Formation energy, band gap and volume per atom of crystals of three elements: calculated values

For 11 crystals of three elements, I calculated the formation energy, band gap and volume per atom with r2SCAN in VASP. The results are in the table below. The mean atomic mass is simply derived from the formula and is not a calculated result.

```
crystal,structure,formation energy (eV/atom),band gap (eV),mean atomic mass (u),volume per atom (Å³)
AlPtMo6,Pm-3,-0.20,0.00,99.7,15.4
HgSnSe2,P4/mmm,-0.28,0.00,119.3,25.2
NiRuGe2,Pmc2_1,-0.28,0.00,76.3,14.0
CdPbS2,P4/mmm,-0.63,0.00,95.9,23.5
Sb2SeO2,I4/mmm,-0.93,0.25,70.9,16.9
Ba3WS6,Fm-3m,-1.48,0.30,78.8,29.0
Ag2WO4,spinel,-1.39,2.04,66.2,14.6
ZrSnO4,Pmm2,-2.80,2.79,45.7,12.6
SnSiO4,C222_1,-2.24,3.68,35.1,16.1
Al7InN8,Cmmm,-1.22,4.43,26.0,8.8
ZrAl2O5,Cmcm,-3.43,5.32,28.1,11.1
```

Averaged over the 3 crystals that contain aluminium, the band gap is 3.25 eV. For the remaining crystals it is 1.13 eV. The band gap and the mean atomic mass tend to move in opposite directions: crystals with a larger band gap mostly show a lower mean atomic mass. For Ba3WS6 and NiRuGe2 the tendency is reversed. The band gap is 0.30 eV for Ba3WS6 and 0.00 eV for NiRuGe2, while the mean atomic mass is 78.8 u and 76.3 u, so that the mean atomic mass of Ba3WS6 is higher despite its larger band gap.